What the table holds is the density of states near the Fermi level and work function of 14 films that contain hafnium, and every value comes from a PBE calculation run in CP2K 2026.2. Before any of these calculations, the crystal structures had been relaxed with PBEsol, which is another method.

| crystal | crystal structure | film | DOS within 0.2 eV of the Fermi level (states/eV per atom) | work function (eV) |
|---|---|---|---|---|
| Zr2Hf2CuAu(100) | C2/m | 5.6 Å | 1.9 | 3.81 |
| ScHfSi(10-10) | P6_3/mmc | 16.1 Å | 1.0 | 3.41 |
| HfTi3N2(010) | Amm2 | 7.0 Å | 0.8 | 3.35 |
| HfSn2(0001) | P6_222 | 5.1 Å | 0.8 | 3.96 |
| Hf3Ni5Pd2Si5(110) | – | 10 Å, Pd at the surface | 0.7 | 4.63 |
| ZrHf2Si3(100) | – | 10 Å, Zr at the surface | 0.5 | 2.65 |
| HfTiNbN3(110) | I4mm | 6.6 Å | 0.4 | 2.65 |
| ZrHfC2(100) | P4/nmm | 8.2 Å | 0.4 | 3.66 |
| HfN(10-10) | NiAs type | 8.1 Å | 0.3 | 3.69 |
| HfTiCN(11-20) | R-3m | 7.8 Å | 0.3 | 3.25 |
| ZrHf2C3(001) | Immm | 14.7 Å | 0.3 | 3.57 |
| Hf2TiC3(001) | Immm | 14.3 Å | 0.3 | 3.39 |
| ZrHf4C5(110) | C2/m | 9.3 Å | 0.2 | 3.64 |
| HfTa2C3(110) | I4/mmm | 9.0 Å | 0.2 | 3.36 |

In work function, ScHfSi(10-10) and Hf2TiC3(001) are almost level, 3.41 eV against 3.39 eV. In density of states near the Fermi level they are clearly apart, 1.0 states/eV per atom against 0.3 states/eV per atom. There is no obvious connection in this table between the work function of a crystal and its density of states near the Fermi level.